UPET calculations with PET-OMat-S supplied the mean nearest-neighbour distance and surface energy of the 13 films with (001) faces tabulated below.

<table>
<tr><th>crystal</th><th>crystal structure</th><th>film</th><th>mean nearest-neighbour distance (Å)</th><th>surface energy (J/m²)</th></tr>
<tr><td>SnSb(001)</td><td>rock salt</td><td>15.5 Å</td><td>3.023</td><td>0.233</td></tr>
<tr><td>MgS(001)</td><td>rock salt</td><td>10.4 Å</td><td>2.566</td><td>0.380</td></tr>
<tr><td>LaSb(001)</td><td>rock salt</td><td>19.6 Å</td><td>3.240</td><td>0.480</td></tr>
<tr><td>MnTe2(001)</td><td>Pa-3</td><td>12.6 Å</td><td>2.609</td><td>0.514</td></tr>
<tr><td>Al3Ag(001)</td><td>C2/m</td><td>9.6 Å</td><td>2.764</td><td>0.789</td></tr>
<tr><td>AgP2(001)</td><td>P2_1/c</td><td>10.9 Å</td><td>2.272</td><td>0.852</td></tr>
<tr><td>NbPS(001)</td><td>Immm</td><td>17.8 Å</td><td>2.487</td><td>1.375</td></tr>
<tr><td>Ti(001)</td><td>fcc</td><td>6.2 Å</td><td>2.792</td><td>1.434</td></tr>
<tr><td>TiSi2(001)</td><td>Cmcm</td><td>8.9 Å</td><td>2.479</td><td>1.648</td></tr>
<tr><td>Co2Cu3(001)</td><td>Immm</td><td>12.2 Å</td><td>2.433</td><td>1.798</td></tr>
<tr><td>MnRuP2(001)</td><td>P2_1/m</td><td>18.0 Å</td><td>2.300</td><td>1.903</td></tr>
<tr><td>Co5Pt(001)</td><td>P2/m</td><td>6.1 Å</td><td>2.489</td><td>2.303</td></tr>
<tr><td>Ta2VC3(001)</td><td>Immm</td><td>14.0 Å</td><td>2.152</td><td>2.942</td></tr>
</table>

In this set the mean nearest-neighbour distance is largest for LaSb(001) (3.240 Å) and smallest for Ta2VC3(001) (2.152 Å). A larger mean nearest-neighbour distance goes, on the whole, with a lower surface energy. Compared with AgP2(001), Co5Pt(001) has a larger mean nearest-neighbour distance, 2.489 Å against 2.272 Å. Even so, its surface energy of 2.303 J/m² is higher than that of AgP2(001), 0.852 J/m².